## Mean nearest-neighbour distance and effective electron mass of crystals with the cubic perovskite structure that contain oxygen

We calculated the mean nearest-neighbour distance and effective electron mass of 6 crystals with the cubic perovskite structure that contain oxygen with rSCAN, using GPAW 26.7.0. The results are shown in the table below.

| crystal | mean nearest-neighbour distance (Å) | electron mass (mₑ) |
|---|---|---|
| CaHfO3 | 2.21 | 0.52 |
| LuGaO3 | 2.06 | 0.50 |
| YGaO3 | 2.07 | 0.52 |
| CaTiO3 | 2.09 | 0.59 |
| SrSiO3 | 1.98 | 0.33 |
| LaGaO3 | 2.11 | 0.62 |

Among these crystals, the mean nearest-neighbour distance is largest for CaHfO3, where it reaches 2.21 Å. It is smallest for SrSiO3, at 1.98 Å. There is a tendency in the table: where the mean nearest-neighbour distance is larger, the effective electron mass is usually larger as well. It is a tendency, not a strict law, so some crystals may not follow it. We can see an exception when we compare CaHfO3 with CaTiO3. CaHfO3 has the larger mean nearest-neighbour distance (2.21 Å against 2.09 Å), and yet its effective electron mass of 0.52 mₑ is smaller than the 0.59 mₑ of CaTiO3.